## Computed density, mean nearest-neighbour distance and formation energy across crystals that contain barium

Listed here are 12 crystals that contain barium with their density, mean nearest-neighbour distance and formation energy, each obtained from a PET-MAD-S 1.6 calculation in UPET 0.3.1.

| crystal | structure | density (g/cm³) | mean nearest-neighbour distance (Å) | formation energy (eV/atom) |
|---|---|---|---|---|
| Ba2Au2CS | P-6m2 | 8.285 | 2.7086 | -0.3114 |
| Ba2YScSe5 | Cmc2_1 | 4.964 | 2.8364 | -2.2496 |
| BaGe2 | I4_1/amd | 5.591 | 2.7691 | -0.5909 |
| BaSrSi12 | Amm2 | 3.407 | 2.5074 | -0.0860 |
| BaRu2As2 | I4/mmm | 7.565 | 2.6301 | -0.8222 |
| Ba3Mg2Hf3Sb10 | Amm2 | 7.304 | 2.9765 | -0.5026 |
| BaCuSb | P6_3/mmc | 6.112 | 2.9613 | -0.8583 |
| BaAs2 | P6/mmm | 5.552 | 2.9675 | -0.8864 |
| BaS | rock salt | 4.252 | 3.2099 | -2.4816 |
| Ba2AgSb | Heusler | 5.787 | 3.6087 | -0.8934 |
| BaHfBiSb | R3m | 8.065 | 3.1100 | -0.8266 |
| BaSrCl4 | Pmmn | 3.311 | 3.0463 | -2.9239 |

With some exceptions, the crystals whose formation energy is higher show a smaller mean nearest-neighbour distance. For BaHfBiSb and Ba2YScSe5, things go the other way: BaHfBiSb leads in formation energy with -0.8266 eV/atom against -2.2496 eV/atom, but its mean nearest-neighbour distance is larger, at 3.1100 Å compared with 2.8364 Å.

One more exception appears for Ba2AgSb and BaSrCl4. Even though Ba2AgSb has the higher formation energy, -0.8934 eV/atom versus -2.9239 eV/atom for BaSrCl4, the mean nearest-neighbour distance of Ba2AgSb is larger, with 3.6087 Å versus 3.0463 Å. The highest formation energy in the table belongs to BaSrSi12, at -0.0860 eV/atom, and the lowest to BaSrCl4, at -2.9239 eV/atom. Close in formation energy, at -0.8864 eV/atom and -0.8934 eV/atom, BaAs2 and Ba2AgSb still lie well apart in mean nearest-neighbour distance, with 2.9675 Å and 3.6087 Å.